None of the values in this table are measured. The mean nearest-neighbour distance and lattice parameter c of these 17 crystals of the CdI2 type come from rev-vdW-DF2 calculations carried out in VASP.

| crystal | mean nearest-neighbour distance (Å) | c (Å) |
|---|---|---|
| PbI2 | 3.25 | 7.02 |
| FeI2 | 2.80 | 6.71 |
| ZrTe2 | 2.90 | 6.66 |
| SbTe2 | 3.08 | 6.07 |
| GeSe2 | 2.59 | 6.05 |
| MnTe2 | 2.67 | 6.02 |
| Se2C | 2.27 | 6.02 |
| CuBr2 | 2.58 | 5.88 |
| GeS2 | 2.43 | 5.81 |
| FeTe2 | 2.57 | 5.73 |
| CrSe2 | 2.48 | 5.64 |
| CoTe2 | 2.55 | 5.50 |
| BaGe2 | 2.85 | 5.29 |
| NiTe2 | 2.59 | 5.26 |
| Ta2C | 2.19 | 4.94 |
| TaO2 | 2.08 | 4.73 |
| GeO2 | 1.95 | 4.56 |

On the whole, mean nearest-neighbour distance and lattice parameter c move in the same direction here. Crystals with a larger mean nearest-neighbour distance mostly show a larger lattice parameter c. The tendency does not hold everywhere. Take BaGe2 and Se2C: BaGe2 has the larger mean nearest-neighbour distance, 2.85 Å against 2.27 Å, but its lattice parameter c of 5.29 Å is smaller than the 6.02 Å of Se2C. NiTe2 and GeS2 form another exception. NiTe2 has the larger mean nearest-neighbour distance (2.59 Å against 2.43 Å), yet its lattice parameter c is smaller, with 5.26 Å compared with 5.81 Å for GeS2.